## Results for crystals that contain tin: formation energy and volume per atom

This table contains formation energy and volume per atom of 18 crystals that contain tin, computed at the MACE-MPA-0 level with MACE 0.3.16.

```
crystal              formation energy (eV/atom)  volume per atom (Å³)
BaTi2SnO6 (Amm2)                        −2.8330                13.465
SrTiSnPbO6 (F-43m)                      −2.4062                13.129
SrTiSnPbO6 (Pmmm)                       −2.3891                13.122
SrSnO3 (P4/mbm)                         −2.3679                13.717
La2PtSnO6 (R-3)                         −2.2560                14.219
Zn3CdSn2O8 (Imm2)                       −1.6131                12.739
CdSnO3 (R-3)                            −1.5922                13.527
ZrHfSiSnS8 (Pmmm)                       −0.7831                21.819
LaGdGe2Sn2 (I-4m2)                      −0.5059                26.535
Li8Cd4Pd3Sn (Pm-3m)                     −0.3589                16.361
ZnSnAsP (P-4)                           −0.1938                24.709
VFe5Ge2Sn2 (Cm)                         −0.0354                15.047
CuSn (NiAs type)                        −0.0164                19.367
Fe2GeSn (P-6m2)                         −0.0106                16.245
CuAgAuSn (F-43m)                         0.0371                18.030
Si9GeSn2 (P31m)                          0.0811                22.954
Si8GeSn2Pb (Cm)                          0.1703                24.405
Ge2SnPb3C2 (Pmm2)                        0.7919                24.254
```

In general, the volume per atom is larger where the formation energy is higher. Not all crystals follow this pattern. For CuAgAuSn, the formation energy is 0.0371 eV/atom and thus higher than the −0.5059 eV/atom of LaGdGe2Sn2, while the volume per atom of CuAgAuSn (18.030 Å³) is smaller than that of LaGdGe2Sn2 (26.535 Å³). A further exception is given by VFe5Ge2Sn2 and ZrHfSiSnS8: the formation energy of VFe5Ge2Sn2 is higher (−0.0354 eV/atom against −0.7831 eV/atom), yet its volume per atom is smaller (15.047 Å³ against 21.819 Å³).